For each of 12 crystals that contain barium the table gives Poisson's ratio and elastic constant C12 from PET-OMat-S calculations run in UPET.

| crystal | structure | Poisson's ratio | C12 (GPa) |
|---|---|---|---|
| BaCrO3 | cubic perovskite | 0.30 | 121.52 |
| BaHfTi2O6 | R3 | 0.33 | 111.58 |
| Ba2LaAl3O9 | P-3m1 | 0.30 | 105.64 |
| Ba2ScTaO6 | P4/mmm | 0.24 | 85.18 |
| BaSrZr2O6 | P4/mmm | 0.25 | 77.94 |
| Ba2EuSi6 | P-3m1 | 0.26 | 46.91 |
| BaTiCuH6 | F-43m | 0.37 | 46.11 |
| BaGa2B2 | I4/mmm | 0.23 | 37.95 |
| BaMoS3 | P6_3/mmc | 0.35 | 34.79 |
| BaCrSb2 | I4/mmm | 0.27 | 20.44 |
| BaCaLi2As2 | P-3m1 | 0.21 | 18.97 |
| Ba3NaP | P6_3/mmc | 0.33 | 7.12 |

Here the elastic constant C12 gives no clear indication of the Poisson's ratio. With almost equal elastic constants C12, 46.91 GPa for Ba2EuSi6 and 46.11 GPa for BaTiCuH6, the two crystals still differ clearly in Poisson's ratio: 0.26 against 0.37. BaTiCuH6 has the highest Poisson's ratio in the table (0.37), and BaCaLi2As2 has the lowest Poisson's ratio (0.21). Such calculations cannot tell whether all of these crystals can be prepared. Some of them are known only on paper.